Films that contain oxygen: electron affinity, ionisation energy and band gap

Using VASP and PBE+rVV10L, the electron affinity, ionisation energy and band gap were calculated for 10 films that contain oxygen, as listed in the table below. Each crystal structure had first been relaxed with PBE, and these calculations build on that.

| crystal | crystal structure | film | electron affinity (eV) | ionisation energy (eV) | band gap (eV) |
|---|---|---|---|---|---|
| BaSrO2(110) | P4/mmm | 13.6 Å | 1.3 | 3.133 | 1.85 |
| NaLaO2(110) | I4_1/amd | 8.5 Å | 1.8 | 3.432 | 1.61 |
| HfO2(100) | P4_2/nmc | 9.0 Å | 2.1 | 5.092 | 3.03 |
| LuTaO4(001) | P2/c | 5.2 Å | 3.5 | 6.766 | 3.23 |
| HfSnO4(001) | P2/c | 7.9 Å | 3.9 | 5.967 | 2.09 |
| TaNbO5(100) | Pmn2_1 | 7.7 Å | 4.1 | 6.527 | 2.44 |
| TiO2(010) | Pnma | 9.4 Å | 4.5 | 7.336 | 2.87 |
| Ta2O5(010) | Cmmm | 13.1 Å | 4.7 | 5.623 | 0.95 |
| In2O3(0001) | R-3c | 9.8 Å | 5.2 | 6.452 | 1.30 |
| SnO2(100) | Pbcn | 9.6 Å | 6.9 | 7.921 | 0.98 |

- SnO2(100) has the largest electron affinity in the table, at 6.9 eV, and BaSrO2(110) the smallest, at 1.3 eV.
- In general, where the ionisation energy is higher, the electron affinity is larger too, with some exceptions.
- It does not hold for LuTaO4(001) and Ta2O5(010). Here the crystal with the higher ionisation energy, LuTaO4(001) (6.766 eV against 5.623 eV), is also the one whose electron affinity is smaller (3.5 eV against 4.7 eV).